Results for films with (11-20) faces: band gap and ionisation energy

This table holds the band gap and ionisation energy of 14 films with (11-20) faces. All values were computed in the unnamed plane-wave code at the HSEsol level. Before these calculations, the structures had been relaxed with PBE.

```
crystal	crystal structure	film	band gap (eV)	ionisation energy (eV)
AlGa2In2As5(11-20)	R3m	6.3 Å	0.9	5.48
Ga3SbAs2(11-20)	P3m1	10.4 Å	1.2	5.18
LiGaTe2(11-20)	–	11 Å, Te at the surface	1.4	5.76
Si3Sn(11-20)	R3m	12.2 Å, H-capped	1.4	4.87
Li5Ga5Te8Se2(11-20)	–	11 Å, Se at the surface	1.4	5.77
AlInCu2O4(11-20)	P-3m1	4.7 Å	1.5	5.31
GaInAs2(11-20)	R3m	8.4 Å	1.5	5.36
AlIn4Sb3As2(11-20)	R3m	4.5 Å	1.8	5.42
CoAgO2(11-20)	P6_3/mmc	7.2 Å	1.9	5.95
CdHgTeSe(11-20)	P3m1	6.8 Å	2.0	5.95
ZnAlInO4(11-20)	R3m	4.9 Å	2.6	6.68
AlInO3(11-20)	R3m	11.5 Å	3.0	7.46
CsKPtBr3Cl3(11-20)	R3m	3.7 Å	3.2	7.42
MgZn2O3(11-20)	P3m1	4.9 Å	3.4	6.73
```

On the whole, the ionisation energy rises with the band gap: where the band gap is larger, the ionisation energy tends to be higher too. Si3Sn(11-20) and AlGa2In2As5(11-20) go the other way. Although the band gap of Si3Sn(11-20) is larger (1.4 eV versus 0.9 eV), its ionisation energy of 4.87 eV is lower than the 5.48 eV found for AlGa2In2As5(11-20). No crystal here has an ionisation energy above that of AlInO3(11-20), which is 7.46 eV, and none has one below that of Si3Sn(11-20), which is 4.87 eV.